Calculated with SevenNet-0 in SevenNet, the change in volume per atom and distance to the site's neighbours of 9 point defects in crystals that contain aluminium are summarized in the following table.

| crystal | crystal structure | defect | change in volume (%) | mean distance to neighbours (Å) |
|---|---|---|---|---|
| CaAl2 | cubic Laves | 6.25% Zr | -1.460 | 3.2869 |
| AlGa4In3P8 | Pm | Si-doped, cell of 32 atoms | -0.487 | 2.3312 |
| GaAlAs2 | P-4m2 | Si-doped, +2% biaxial strain in the (001) plane, cell of 32 atoms | -0.227 | 2.4478 |
| Al6SbAs2P3 | P3m1 | 12.5% Si | 0.051 | 2.4267 |
| AlGa5N6 | P31m | 5.56% C | 0.588 | 1.9576 |
| Al4As3P | Amm2 | Sb-doped, cell of 32 atoms | 1.339 | 2.6286 |
| Al3CoAg2 | P3m1 | Cd-doped, cell of 24 atoms | 1.861 | 2.5296 |
| AlCu3 | Cu3Au type | Cd-doped, cell of 32 atoms | 2.134 | 2.7052 |
| TaNbAl2O8 | Cm | Cd-doped, cell of 36 atoms | 4.766 | 2.2340 |

For these crystals, knowing the distance to the site's neighbours gives little indication of the change in volume per atom. Of all entries, CaAl2 with 6.25% Zr has the largest distance to the site's neighbours (3.2869 Å) and AlGa5N6 with 5.56% C the smallest (1.9576 Å).